The minimum direct gap and density in this table belong to 11 crystals that contain fluorine and result from calculations with revPBE in SIESTA. The formula alone fixes the mean atomic mass, so this column does not come from the calculations.

```
crystal   structure  minimum direct gap (eV)  mean atomic mass (u)  density (g/cm³)
ScF3           R-3c                    5.928                    25            2.470
CaF2         Pmc2_1                    6.694                    26            2.872
Na2YAuF6      Fm-3m                    1.396                    45            3.730
CsNaF2         R-3m                    5.567                    48            3.838
CdSnF6          R-3                    3.635                    43            4.341
SrPdF4       I4/mcm                    0.956                    45            4.543
BaPdF4       I4/mcm                    1.152                    53            4.732
CsAgF2         R-3m                    2.291                    70            5.388
BaCuOF       P4/nmm                    0.437                    59            5.992
CsAuF2         R-3m                    0.688                    92            7.154
CuPbOF       P4/nmm                    0.524                    76            8.581
```

- Of all entries, CaF2 shows the largest minimum direct gap (6.694 eV) and BaCuOF the smallest (0.437 eV).
- You can see a tendency for the minimum direct gap to be smaller where the density is higher.
- CdSnF6 and Na2YAuF6 go against the tendency. The density of CdSnF6 is higher (4.341 g/cm³, compared with 3.730 g/cm³), and still its minimum direct gap is larger: 3.635 eV compared with 1.396 eV.
- The trend also fails for CsAgF2 and SrPdF4. Here CsAgF2 reaches a higher density than SrPdF4 does (5.388 g/cm³ and 4.543 g/cm³), while the minimum direct gap of CsAgF2 is larger than that of SrPdF4 (2.291 eV and 0.956 eV).

Not every crystal here is known to exist. Calculations of this kind do not show which ones can be made.